This table gives calculated work function and surface energy for 8 films with (311) faces. The method is r2SCAN, and the calculations were done in GPAW 26.7.0.

| crystal | crystal structure | film | work function (eV) | surface energy (J/m²) |
|---|---|---|---|---|
| Ta(311) | bcc | 6.4 Å | 3.92 | 2.933 |
| SrB6(311) | Pm-3m | 6.3 Å | 3.65 | 2.520 |
| Ni3Ge(311) | Cu3Au type | 4.3 Å | 4.79 | 2.042 |
| Cu3Pt(311) | Cu3Au type | 6.6 Å | 4.80 | 1.908 |
| InPt3(311) | Cu3Au type | 6.0 Å | 4.90 | 1.703 |
| Al2Pd(311) | antifluorite | 8.9 Å | 4.36 | 1.677 |
| Mg2Ge(311) | antifluorite | 5.8 Å | 4.29 | 1.252 |
| Mg(311) | fcc | 5.4 Å | 3.75 | 0.804 |

The surface energy is highest for Ta(311), at 2.933 J/m², and lowest for Mg(311), at 0.804 J/m². No clear trend links the work functions to the surface energies in these data.